### Computed work function and density of states near the Fermi level of selected films that contain aluminium

For 10 films that contain aluminium, the work function and density of states near the Fermi level were calculated with VASP 6.6.1 at the optB86b-vdW level and are given in the table. The crystal structures had been relaxed with PBEsol before these calculations.

| crystal | crystal structure | film | work function (eV) | DOS within 0.2 eV of the Fermi level (states/eV per atom) |
|---|---|---|---|---|
| Al3NiCu2(10-10) | P-3m1 | 10.7 Å | 4.609 | 0.3 |
| ZnAlPd(110) | – | 8 Å, Zn at the surface | 4.213 | 0.4 |
| ZnAl2HgPd2(110) | – | 8 Å, Hg at the surface | 4.310 | 0.5 |
| Al3CoCu(11-20) | P3m1 | 8.1 Å | 4.751 | 0.5 |
| AlNi(110) | CsCl type | 8.1 Å | 4.906 | 0.5 |
| TaAlGa2(100) | – | 8 Å, Al at the surface | 4.606 | 0.5 |
| Ta2AlGa4Tl(100) | – | 8 Å, Tl at the surface | 4.516 | 0.6 |
| MnAl2FeGe2(100) | – | 8 Å, Fe at the surface | 4.670 | 0.6 |
| LaAl3Cu(100) | – | 8 Å, Cu at the surface | 4.069 | 0.6 |
| AlCo(001) | P2_13 | 9.1 Å | 4.666 | 1.2 |

The values show no clear connection between density of states near the Fermi level and work function. Of all crystals in the table, AlNi(110) has the largest work function, at 4.906 eV. LaAl3Cu(100) has the smallest, at 4.069 eV.